We calculate the electron affinity and band gap of 7 films with (11-20) faces that contain oxygen with PBEsol, using the unnamed plane-wave code, and collect the results below.

| crystal | crystal structure | film | electron affinity (eV) | band gap (eV) |
|---|---|---|---|---|
| MgPbO3(11-20) | R3c | 5.4 Å | 5.92 | 0.880 |
| Sr2ScBiO6(11-20) | R-3 | 8.7 Å | 4.80 | 1.158 |
| La2MgMnO6(11-20) | R-3 | 5.5 Å | 4.37 | 0.928 |
| GaCuO2(11-20) | R-3m | 7.4 Å | 4.09 | 0.652 |
| Mg2ZnO3(11-20) | P-3m1 | 6.0 Å | 3.47 | 1.353 |
| La3YO6(11-20) | P3m1 | 3.8 Å | 1.41 | 2.814 |
| La2O3(11-20) | P-3m1 | 3.9 Å | 1.32 | 2.775 |

At 5.92 eV, the electron affinity of MgPbO3(11-20) is the largest in the set. La2O3(11-20) has the smallest, 1.32 eV. In general, where the electron affinity is larger, the band gap is smaller.

One exception is Sr2ScBiO6(11-20) compared with GaCuO2(11-20). Its electron affinity is larger (4.80 eV against 4.09 eV), while its band gap is larger (1.158 eV against 0.652 eV). The 3 crystals that contain lanthanum have a mean electron affinity of 2.37 eV, the others 4.57 eV.